I calculated density, volume per atom and band gap for 13 crystals of space group I-4m2 with r2SCAN, using the unnamed code. The results are collected in the table below. The column with the mean atomic mass comes from the formulas, not from the calculations.

\begin{tabular}{lrrrr}
\hline
crystal & mean atomic mass (u) & density (g/cm³) & volume per atom (Å³) & band gap (eV) \\
\hline
HgTe & 164.1 & 9.73 & 27.99 & 0.00 \\
GeSb2Te4 & 118.1 & 6.16 & 31.84 & 0.00 \\
Nb3Au2H & 112.3 & 12.05 & 15.47 & 0.00 \\
InAs & 94.9 & 5.53 & 28.52 & 0.00 \\
InP & 72.9 & 4.81 & 25.17 & 0.34 \\
GaB2As3 & 52.7 & 5.32 & 16.43 & 0.75 \\
GaP & 50.3 & 4.13 & 20.24 & 1.61 \\
Al3SbP2 & 44.1 & 3.15 & 23.22 & 1.33 \\
Zn3SO2 & 43.4 & 5.15 & 13.99 & 0.98 \\
Sc8H & 40.1 & 2.93 & 22.68 & 0.00 \\
B3As2N & 32.7 & 4.97 & 10.92 & 0.38 \\
B3AsN2 & 22.6 & 4.59 & 8.17 & 1.19 \\
AlB2N3 & 15.1 & 3.44 & 7.28 & 3.83 \\
\hline
\end{tabular}

The mean band gap is 1.80 eV for the 3 crystals that contain nitrogen and 0.50 eV for those that do not. In most cases a larger band gap goes along with a lower mean atomic mass. An exception is GaB2As3: its band gap (0.75 eV) is larger than that of Sc8H (0.00 eV), yet its mean atomic mass (52.7 u) is higher than that of Sc8H (40.1 u).